This table holds the maximum shift of a host atom, defect formation energy and outward shift of the neighbours of 8 point defects in crystals that contain ruthenium. The numbers come from LDA calculations run in the unnamed plane-wave code.

```
crystal     crystal structure                                                            defect  max. shift of a host atom (Å)  defect formation energy (eV)  mean outward shift of neighbours (Å)
CoPd2RuSi8               P2/m  Si vacancy (next to 2 Co, 1 Pd, 1 Ru and 6 Si), cell of 23 atoms                           0.16                           2.2                                -0.008
Ru3OsB8                  Amm2                        Ru vacancy (site 2 of 2), cell of 35 atoms                           0.14                           3.9                                -0.086
RuSi                    P2_13                                      Si vacancy, cell of 31 atoms                           0.11                           3.2                                -0.042
La7PdRuTe2                 Cm                        La vacancy (site 1 of 7), cell of 32 atoms                           0.48                           1.9                                 0.006
EuRu4P12                 Im-3                                Ru-on-P antisite, cell of 34 atoms                           0.19                           3.3                                 0.028
Y2Ru2O7                 Fd-3m                         O vacancy (next to 4 Y), cell of 43 atoms                           0.17                           6.5                                 0.063
NiRuSi2                  P2_1                                      Ru vacancy, cell of 31 atoms                           0.17                           2.2                                -0.065
Ru3Mo                P6_3/mmc                                      Ru vacancy, cell of 23 atoms                           0.04                           2.9                                -0.012
```

The defect formation energy spans from 1.9 eV for the La vacancy in La7PdRuTe2 to 6.5 eV for the O vacancy in Y2Ru2O7. The defect formation energy does not tell you much about the maximum shift of a host atom here. We see no clear trend.

We treat neutral defects only. The energies assume exchange of atoms with the pure elements.